### Outward shift of the neighbours, maximum shift of a host atom, maximum gap near the Fermi level and defect formation energy across a set of point defects in crystals that contain titanium

The table lists the outward shift of the neighbours, maximum shift of a host atom, maximum gap near the Fermi level and defect formation energy of 13 point defects in crystals that contain titanium, all calculated with PBEsol in the unnamed plane-wave code.

| crystal | crystal structure | defect | mean outward shift of neighbours (Å) | max. shift of a host atom (Å) | max. gap near the Fermi level (eV) | defect formation energy (eV) |
|---|---|---|---|---|---|---|
| ZrTiO4 | P2/c | Ti vacancy, cell of 35 atoms | 0.2 | 0.63 | 2.311 | 16.196 |
| TiSiC2 | P6_3mc | Si-on-C antisite (next to 3 Si and 1 Ti), cell of 32 atoms | 0.3 | 0.72 | 0.280 | 1.879 |
| Zr2HfTiO8 | C222 | O vacancy (next to 1 Hf, 1 Ti and 1 Zr), cell of 35 atoms | 0.0 | 0.10 | 2.863 | 6.028 |
| TiZnO3 | R-3 | O vacancy, cell of 39 atoms | -0.1 | 0.63 | 1.439 | 4.973 |
| TiPBr | – | Br vacancy, sheet, cell of 35 atoms | 0.2 | 0.22 | 0.993 | 2.686 |
| ZrHfTi2O8 | C222 | Ti vacancy, cell of 35 atoms | -0.1 | 0.89 | 1.606 | 12.421 |
| Ba2TiSnO6 | Fm-3m | O vacancy, cell of 29 atoms | 0.0 | 0.25 | 1.851 | 3.793 |
| Ba2ZrTiO6 | Pmm2 | Ti vacancy, cell of 39 atoms | 0.2 | 0.28 | 2.736 | 14.885 |
| TiPtGe | R3m | Ti vacancy, −0.5% biaxial strain in the (111) plane, cell of 23 atoms | 0.0 | 0.04 | 0.462 | 4.340 |
| SrTiO3 | P6_3/mmc | O vacancy (6-fold site), cell of 29 atoms | 0.1 | 0.35 | 2.238 | 4.914 |
| Ti2Pt2SiGe | R3m | Ge-on-Ti antisite (site 1 of 2), cell of 24 atoms | 0.0 | 0.04 | 0.346 | 2.194 |
| TiCdCu2S4 | I-42m | Cd-on-Cu antisite, cell of 32 atoms | 0.2 | 0.22 | 0.773 | 0.323 |
| ZrHf2TiO8 | I-4 | Ti vacancy, cell of 47 atoms | 0.2 | 0.25 | 2.761 | 15.406 |

The O vacancy in Zr2HfTiO8 has the largest maximum gap near the Fermi level in the table, 2.863 eV, while the Si-on-C antisite in TiSiC2 has the smallest, 0.280 eV. On the whole, the crystals with a higher defect formation energy are also the ones with a larger maximum gap near the Fermi level.

The Ti vacancy in ZrTiO4 breaks this: its defect formation energy is higher than that of the O vacancy in Zr2HfTiO8, 16.196 eV against 6.028 eV, yet its maximum gap near the Fermi level is smaller, 2.311 eV against 2.863 eV. The same thing happens with the O vacancy in TiZnO3 and the O vacancy in Ba2TiSnO6. The O vacancy in TiZnO3 has the higher defect formation energy of the two, 4.973 eV compared with 3.793 eV, and still its maximum gap near the Fermi level of 1.439 eV is smaller than that of the O vacancy in Ba2TiSnO6, which is 1.851 eV.

These are neutral defects. The energies assume that atoms are exchanged with the pure elements.